# Calculated effective electron mass and band gap for crystals of three elements

Below you find the effective electron mass and band gap of 9 crystals of three elements. None of these values were measured. They were calculated with PBE in SIESTA. All structures had been relaxed in advance. That relaxation used PBEsol, a different method. The mean atomic mass was not computed by the program. It is simply worked out from the formula.

| crystal | structure | electron mass (mₑ) | mean atomic mass (u) | band gap (eV) |
|---|---|---|---|---|
| ZrTiO4 | R-3m | 0.9 | 33.85 | 1.6 |
| ZrHfO4 | Pmmn | 0.9 | 55.62 | 4.2 |
| Ba2SiO4 | Pnma | 0.7 | 52.39 | 5.0 |
| Al6AsP5 | Pm | 0.3 | 32.64 | 1.4 |
| SiGe5N8 | I-4 | 0.3 | 35.95 | 2.3 |
| MgZn5O6 | P3m1 | 0.2 | 37.27 | 1.2 |
| In2CdSe4 | Aem2 | 0.1 | 93.99 | 0.8 |
| GaIn4P5 | Imm2 | 0.1 | 68.39 | 0.9 |
| InAlSb2 | F-43m | 0.1 | 96.33 | 0.7 |

There is a tendency in the table. Crystals with a larger effective electron mass generally show a larger band gap. It holds for most crystals, but not necessarily for all. Take ZrTiO4 and Ba2SiO4 as a counterexample. Their effective electron mass values are 0.9 mₑ and 0.7 mₑ. Their band gap values are 1.6 eV and 5.0 eV. So ZrTiO4 has the larger effective electron mass, but its band gap is smaller. Take the 3 crystals that contain indium. Their band gap averages 0.8 eV. The other crystals average 2.6 eV.